This table gives calculated values of the electron affinity, ionisation energy and minimum direct gap for 12 films that contain cadmium. The calculations used LDA and were carried out in Quantum ESPRESSO 7.5.

| crystal | crystal structure | film | electron affinity (eV) | ionisation energy (eV) | minimum direct gap (eV) |
|---|---|---|---|---|---|
| CdTe(110) | zinc blende | 4.5 Å | 3.60 | 5.49 | 1.888 |
| Zn4CdSe5(100) | I-4m2 | 4.0 Å | 3.74 | 5.77 | 2.030 |
| MgCdTe2(11-20) | P3m1 | 9.1 Å | 3.79 | 5.80 | 2.013 |
| MgZn3CdS5(11-20) | R3m | 7.7 Å | 3.93 | 6.34 | 2.407 |
| ZnCd2Te2S(010) | Imm2 | 4.3 Å | 3.96 | 5.14 | 1.187 |
| Cd5Te4S(11-20) | R3m | 6.7 Å | 4.09 | 5.50 | 1.409 |
| Cd2TeSe(11-20) | P3m1 | 6.6 Å | 4.14 | 5.77 | 1.635 |
| CdHgSeS(11-20) | P3m1 | 4.2 Å | 4.15 | 5.88 | 1.727 |
| Cd3Te2Se(11-20) | P3m1 | 8.9 Å | 4.23 | 5.50 | 1.276 |
| ZnCdSe2(11-20) | R3m | 6.1 Å | 4.23 | 5.80 | 1.571 |
| Mg2CdHg2Te3S2(010) | Cm | 8.7 Å | 4.25 | 5.77 | 1.517 |
| ZnCd2Hg3Te6(010) | Cm | 13.5 Å | 4.38 | 5.18 | 0.796 |

The values of the ionisation energy span the interval between 5.14 eV, found for ZnCd2Te2S(010), and 6.34 eV, found for MgZn3CdS5(11-20). A larger minimum direct gap is, for the most part, accompanied by a higher ionisation energy. One deviation concerns CdTe(110) and Mg2CdHg2Te3S2(010). The minimum direct gap is larger for CdTe(110), at 1.888 eV against 1.517 eV, but the ionisation energy of CdTe(110), 5.49 eV, is lower than that of Mg2CdHg2Te3S2(010), 5.77 eV.